Calculated formation energy and density for 9 crystals of three elements. Method: LDA. Code: VASP.

| crystal | formation energy (eV/atom) | density (g/cm³) |
|---|---|---|
| MnFePt (P3m1) | 0.009 | 14.375 |
| PtIrSi2 (Pmn2_1) | -0.788 | 12.834 |
| Hf3NbO8 (P-4m2) | -3.681 | 10.062 |
| Ag2AuSb3 (Amm2) | 0.158 | 9.885 |
| SiGePb2 (R3m) | 0.238 | 7.982 |
| Hg2AsI (R3m) | -0.164 | 7.820 |
| InAgO (Cmme) | -0.430 | 7.706 |
| AlInTe3 (P6_3/mmc) | -0.163 | 5.745 |
| CdPbS2 (P-4m2) | -0.455 | 5.570 |

SiGePb2 has the highest formation energy in the table, 0.238 eV/atom. Hf3NbO8 has the lowest, -3.681 eV/atom. No clear link between formation energy and density in this table.